We start from a table of 12 crystals that contain scandium. The columns give the minimum direct gaps, which were obtained from PBEsol calculations run in SIESTA 5.4.2. Keep in mind that the geometries come from an earlier relaxation with r2SCAN. One column is different: the mean atomic mass is simply taken from the formula of each crystal.

\begin{tabular}{lrrr}
\hline
crystal & structure & mean atomic mass (u) & minimum direct gap (eV) \\
\hline
ScGaO3 & Pnma & 32.54 & 4.26 \\
YScTa2O8 & P2 & 51.98 & 4.10 \\
Sc2O3 & Ia-3 & 27.58 & 3.80 \\
LaLuSc2O6 & I-42m & 49.98 & 3.37 \\
LuScO3 & R3m & 53.58 & 3.31 \\
LaScAl2O6 & I-42m & 33.38 & 3.02 \\
ScNbO4 & Cmmm & 33.64 & 2.11 \\
ScInN2 & P3m1 & 46.95 & 1.50 \\
ScGa3C3 & P6\_3/mmc & 41.45 & 1.50 \\
Sc2In2BN5 & R3m & 40.04 & 1.33 \\
ScGa2InN4 & P4mm & 44.41 & 0.94 \\
YSc2Ga2N5 & R3m & 38.83 & 0.89 \\
\hline
\end{tabular}

- The minimum direct gap ranges from 0.89 eV for YSc2Ga2N5 up to 4.26 eV for ScGaO3.
- There is no obvious tendency linking minimum direct gap and mean atomic mass among these crystals.
- The 7 crystals that contain oxygen have a mean minimum direct gap of 3.42 eV. For the others, the mean is 1.23 eV.